# Values of distance to the site's neighbours, change in volume per atom and maximum gap near the Fermi level for point defects in crystals that contain oxygen

This table contains calculated distance to the site's neighbours, change in volume per atom and maximum gap near the Fermi level for 10 point defects in crystals that contain oxygen. Method: PBEsol. Code: VASP.

| crystal | crystal structure | defect | mean distance to neighbours (Å) | change in volume (%) | max. gap near the Fermi level (eV) |
|---|---|---|---|---|---|
| NbSi2BiO8 | I-4m2 | N-doped, cell of 36 atoms | 1.732 | −0.62 | 0.9 |
| BPO4 | I-4 | Si-doped, cell of 30 atoms | 1.621 | 2.85 | 6.9 |
| Mg3ZnO4 | Cmmm | 16.7% Sb, −1% biaxial strain in the (001) plane | 2.319 | 9.59 | 0.5 |
| ScGaO3 | C2/m | 5.56% N | 2.032 | 0.68 | 2.2 |
| Ti3PbO7 | P2_1/m | Sn-doped, cell of 44 atoms | 2.395 | −0.38 | 1.4 |
| WO3 | P6/mmm | 11.1% Nb | 1.957 | 0.96 | 0.7 |
| GaInO3 | C2/m | 8.33% F | 1.945 | 2.75 | 1.2 |
| MgO | rock salt | 12.5% Bi | 2.363 | 15.14 | 2.8 |
| YBi2ClO4 | P4/mmm | I-doped, cell of 32 atoms | 3.609 | 2.94 | 1.2 |
| BaSrTi2O6 | R3m | 16.7% N | 2.014 | 1.36 | 0.6 |

The maximum gap near the Fermi level is largest for Si-doped BPO4 and smallest for Mg3ZnO4 with 16.7% Sb, at 6.9 eV and 0.5 eV respectively. The change in volume per atom does not follow the maximum gap near the Fermi level in any consistent way here.